### Density and mean nearest-neighbour distance in crystals that contain carbon

Listed here are 8 crystals that contain carbon with their density and mean nearest-neighbour distance, as calculated with PET-OMAD-S in UPET 0.3.1. The column of mean atomic mass needs no calculation, since the formula fixes it.

```
crystal   structure  mean atomic mass (u)  density (g/cm³)  mean nearest-neighbour distance (Å)
Li2CO3         C2/m                  12.3            2.284                               1.5449
Si3C             P3                  24.1            2.745                               1.9273
Si2GeC          R3m                  35.2            3.891                               2.0312
ZrInC2         P2/m                  57.5            7.241                               2.3218
Nb2Cr2CN       P4mm                  52.6            7.845                               2.0329
HfNbC2     I4_1/amd                  73.9           10.604                               2.2513
TaC            P3m1                  96.5           11.645                               2.0689
Hf5NbC3        P31m                 113.5           11.988                               2.2263
```

Where one crystal has a higher mean atomic mass than another, its mean nearest-neighbour distance is usually larger too. TaC has a higher mean atomic mass than ZrInC2 (96.5 u against 57.5 u), yet its mean nearest-neighbour distance is smaller: 2.0689 Å against 2.3218 Å. The mean nearest-neighbour distance ranges from 1.5449 Å for Li2CO3 to 2.3218 Å for ZrInC2.